### Films that contain tungsten compared by surface energy, mean nearest-neighbour distance and work function

Here we compare 9 films that contain tungsten by their surface energy, mean nearest-neighbour distance and work function. All values come from calculations with r2SCAN in the unnamed plane-wave code.

```
crystal       crystal structure    film  surface energy (J/m²)  mean nearest-neighbour distance (Å)  work function (eV)
W2MoSi6(100)               C2/m   3.9 Å                   2.37                                 2.43                4.79
Ta2NbW5(100)             I4/mmm   9.0 Å                   3.17                                 2.71                4.76
TaW6(010)                  Fmmm   4.5 Å                   3.29                                 2.61                4.69
WMo(010)                   Cmmm  18.0 Å                   3.29                                 2.70                4.66
VWN2(100)                  Imm2   8.4 Å                   2.77                                 2.05                4.58
RuWN(100)                P4/nmm   7.0 Å                   2.81                                 2.18                4.58
TiWPC(11-20)                R3m   6.3 Å                   2.13                                 2.17                4.25
Ta4W(100)                  I4/m  10.9 Å                   3.12                                 2.73                4.04
Ti5WC6(100)                C2/m   6.4 Å                   1.79                                 2.12                4.00
```

On average, the surface energy is 3.19 J/m² for the 3 crystals that contain tantalum and 2.53 J/m² for the rest. When we move to crystals whose surface energy is higher, the mean nearest-neighbour distance mostly becomes larger too. TaW6(010) runs against this tendency: its surface energy is higher than that of Ta4W(100) (3.29 J/m² against 3.12 J/m²), yet its mean nearest-neighbour distance is smaller (2.61 Å against 2.73 Å).